Crystals of space group P4/mmm: longitudinal speed of sound, density, Grüneisen parameter and transverse speed of sound

VASP 6.6.1 calculations with PBEsol gave the longitudinal speed of sound, density, Grüneisen parameter and transverse speed of sound of the 9 crystals of space group P4/mmm set out in the table.

```
crystal  longitudinal speed of sound (km/s)  density (g/cm³)  Grüneisen parameter at 300 K  transverse speed of sound (km/s)
AgRu3                                  5.80             12.0                          2.61                               3.1
CoRuSi2                                6.92              7.9                          2.47                               3.4
TaAu                                   4.21             18.5                          2.35                               2.1
La2SeS                                 4.67              6.2                          1.69                               2.5
NbWSi4                                 7.48              7.8                          1.62                               4.7
Sr2TeSe                                3.90              4.8                          1.55                               2.3
K2HF                                   4.55              2.1                          1.52                               2.7
Na2HF                                  5.74              2.1                          1.46                               3.5
LaY                                    3.26              5.8                          0.69                               1.9
```

There is a general tendency in the table for a larger Grüneisen parameter to go with a higher density, although it does not hold for every pair. It does not hold for K2HF against LaY: Grüneisen parameter 1.52 against 0.69, but density 2.1 g/cm³ against 5.8 g/cm³, so the density of K2HF is lower.